Below are the surface energy and mean nearest-neighbour distance of 10 films with (010) faces. None of these numbers are measured. They come from PET-OMat-S calculations done in UPET.

| crystal | crystal structure | film | surface energy (J/m²) | mean nearest-neighbour distance (Å) |
|---|---|---|---|---|
| MgSb2(010) | P2_1/m | 8.1 Å | 0.24 | 2.86 |
| BaNiF4(010) | Cmc2_1 | 7.2 Å | 0.29 | 2.11 |
| Ti2CrN3(010) | Immm | 8.4 Å | 0.85 | 2.04 |
| PtGe2(010) | Pnnm | 9.3 Å | 0.92 | 2.52 |
| PtIrSiGe(010) | P2_1/m | 7.3 Å | 1.49 | 2.39 |
| TiSiGe(010) | Fdd2 | 10.8 Å | 1.51 | 2.57 |
| Ta2Si3Ge(010) | Amm2 | 9.3 Å | 1.78 | 2.64 |
| FeCo2Pt3(010) | C2/m | 7.6 Å | 2.17 | 2.58 |
| FeCo(010) | P2_1/m | 6.0 Å | 2.36 | 2.40 |
| MnFe2(010) | Cmmm | 8.0 Å | 2.45 | 2.41 |

The surface energy is highest for MnFe2(010), with 2.45 J/m², and lowest for MgSb2(010), with 0.24 J/m². The mean nearest-neighbour distance does not say much about the surface energy here. The two do not follow any clear pattern. PtIrSiGe(010) and MnFe2(010) almost match in mean nearest-neighbour distance (2.39 Å, 2.41 Å), and still the surface energy separates them clearly (1.49 J/m², 2.45 J/m²). If you take only the 3 crystals that contain iron, their mean surface energy is 2.33 J/m². For the others it is 1.01 J/m².